What the table holds is the mean nearest-neighbour distance and density of states near the Fermi level of 13 films with (001) faces, and every value comes from a PBEsol calculation run in VASP.

| crystal | crystal structure | film | mean nearest-neighbour distance (Å) | DOS within 0.2 eV of the Fermi level (states/eV per atom) |
|---|---|---|---|---|
| Co2Rh(001) | – | 12 Å, Co at the surface | 2.46 | 1.5 |
| CoIr2(001) | C2/c | 10.8 Å | 2.58 | 1.3 |
| AuPd2(001) | Cmcm | 7.9 Å | 2.74 | 1.3 |
| Pt4Ru(001) | Immm | 6.9 Å | 2.64 | 1.1 |
| CrFe2(001) | Fmmm | 17.8 Å | 2.39 | 1.1 |
| Hf3NiPd3Si2(001) | – | 11 Å, Ni at the surface | 2.50 | 0.7 |
| Ni3Sb4(001) | C2/m | 15.7 Å | 2.54 | 0.5 |
| CoPdSi2(001) | P2_1 | 4.6 Å | 2.33 | 0.5 |
| PdSn(001) | Pnma | 12.6 Å | 2.66 | 0.5 |
| NbC(001) | – | 11 Å, Nb at the surface | 2.18 | 0.4 |
| Ta4GaSe8(001) | F-43m | 10.3 Å | 2.48 | 0.4 |
| Cd2Au3(001) | C2/m | 9.5 Å | 2.76 | 0.3 |
| CoNi2Si6(001) | Immm | 22.6 Å | 2.30 | 0.2 |

If we look down the mean nearest-neighbour distance column, Cd2Au3(001) has the largest mean nearest-neighbour distance, 2.76 Å, while NbC(001) has the smallest mean nearest-neighbour distance, 2.18 Å. Sorting these crystals by density of states near the Fermi level tells us nothing clear about their mean nearest-neighbour distance.